Here are 13 crystals that contain bismuth, each with its maximum zone-centre phonon frequency without LO shift and longitudinal speed of sound as calculated using MACE-MPA-0 in MACE.

```
crystal              max. phonon at Γ, no LO shift (cm⁻¹)  longitudinal speed of sound (km/s)
AlBiSe3 (R3c)                                       238.9                               3.193
SmCuBiO4 (I4mm)                                     460.0                               4.430
AlGa2InBi2As2 (Pm)                                  302.0                               3.415
Mg4PbBi2P2 (P4/mmm)                                 359.2                               3.427
GaAuBi2 (P4/mmm)                                     86.6                               2.441
In3BiO6 (R3)                                        543.5                               5.100
NaNdBiI (P4/mmm)                                    135.2                               3.083
Sr2AlBiO6 (P4/mmm)                                  725.2                               6.182
Ni3Sn3Bi (Cm)                                       207.4                               3.960
LiAgBi2O6 (R32)                                     543.8                               4.235
ScAl2BiO6 (P-3m1)                                   765.8                               6.738
Cu3BiS4 (P-43m)                                     261.3                               3.735
Lu2BiP (R-3m)                                       260.2                               3.512
```

Of all the crystals here, ScAl2BiO6 has the highest longitudinal speed of sound, at 6.738 km/s, and GaAuBi2 the lowest longitudinal speed of sound, at 2.441 km/s. A higher longitudinal speed of sound tends to go with a higher maximum zone-centre phonon frequency without LO shift in this table. The trend is not without exceptions. The longitudinal speed of sound of Ni3Sn3Bi is higher than that of AlGa2InBi2As2, 3.960 km/s compared with 3.415 km/s, but the maximum zone-centre phonon frequency without LO shift of Ni3Sn3Bi is lower: 207.4 cm⁻¹ against 302.0 cm⁻¹.

These results do not reveal whether each crystal can be produced in practice. A few of them exist only on paper.